Calculations with LDA in the unnamed plane-wave code gave the density of states near the Fermi level, mean nearest-neighbour distance and Fermi velocity listed here for 17 crystals of space group R-3m.

| crystal | DOS within 0.2 eV of the Fermi level (states/eV per atom) | mean nearest-neighbour distance (Å) | mean Fermi velocity (×10⁵ m/s) |
|---|---|---|---|
| CoAg | 1.200 | 2.641 | 3.112 |
| TiAl | 1.056 | 2.816 | 3.057 |
| CoPt | 1.045 | 2.597 | 4.003 |
| TiCu | 1.011 | 2.611 | 3.561 |
| TiGe | 0.857 | 2.695 | 3.810 |
| MgTi | 0.690 | 2.837 | 2.956 |
| AuPt | 0.579 | 2.788 | 6.445 |
| GaBi | 0.534 | 3.158 | 11.840 |
| NiCu3 | 0.496 | 2.454 | 5.624 |
| Au2BrCl | 0.365 | 2.717 | 4.297 |
| AlAu | 0.343 | 2.660 | 10.705 |
| Nb2CN | 0.319 | 2.177 | 7.264 |
| CdSnTe2 | 0.284 | 3.012 | 6.899 |
| ZrWC2 | 0.282 | 2.204 | 6.025 |
| HfWC2 | 0.275 | 2.196 | 6.212 |
| YTaC2 | 0.171 | 2.278 | 4.913 |
| CdPbTe2 | 0.152 | 3.032 | 5.181 |

The values showed no evident connection between mean nearest-neighbour distance and density of states near the Fermi level. CoAg and AlAu had nearly the same mean nearest-neighbour distance, 2.641 Å and 2.660 Å, but clearly different density of states near the Fermi level: 1.200 states/eV per atom against 0.343 states/eV per atom.